Computed effective hole mass and band gap of crystals of space group R3m

For 6 crystals of space group R3m, the table gives the effective hole mass and band gap as calculated with optB88-vdW. The calculations were run in SIESTA. The structures used here come from an earlier relaxation with r2SCAN, not with the method used for these values. The mean atomic mass in the table is not a result of the calculations. It follows directly from the formula.

```json
[
  {"crystal": "Ba2AuN", "hole mass (mₑ)": 1.128, "band gap (eV)": 0.9, "mean atomic mass (u)": 121.41},
  {"crystal": "GaAlSb2", "hole mass (mₑ)": 0.071, "band gap (eV)": 0.4, "mean atomic mass (u)": 85.06},
  {"crystal": "Ca2AuN", "hole mass (mₑ)": 3.129, "band gap (eV)": 0.8, "mean atomic mass (u)": 72.78},
  {"crystal": "GaAlAs2", "hole mass (mₑ)": 0.156, "band gap (eV)": 1.0, "mean atomic mass (u)": 61.64},
  {"crystal": "GaAlP2", "hole mass (mₑ)": 0.267, "band gap (eV)": 1.6, "mean atomic mass (u)": 39.66},
  {"crystal": "Sr3VPO8", "hole mass (mₑ)": 2.342, "band gap (eV)": 3.8, "mean atomic mass (u)": 36.37}
]
```

Sr3VPO8 has the largest band gap in the table, 3.8 eV, and GaAlSb2 the smallest, 0.4 eV. Crystals with a higher mean atomic mass mostly have a smaller band gap. Compare Ba2AuN and GaAlSb2: the mean atomic mass is higher for Ba2AuN (121.41 u, against 85.06 u), but the band gap is larger (0.9 eV, against 0.4 eV). In the series GaAlP2 1.6 eV, GaAlAs2 1.0 eV, GaAlSb2 0.4 eV, only one element changes, moving down a group of the periodic table, and the band gap falls at every step.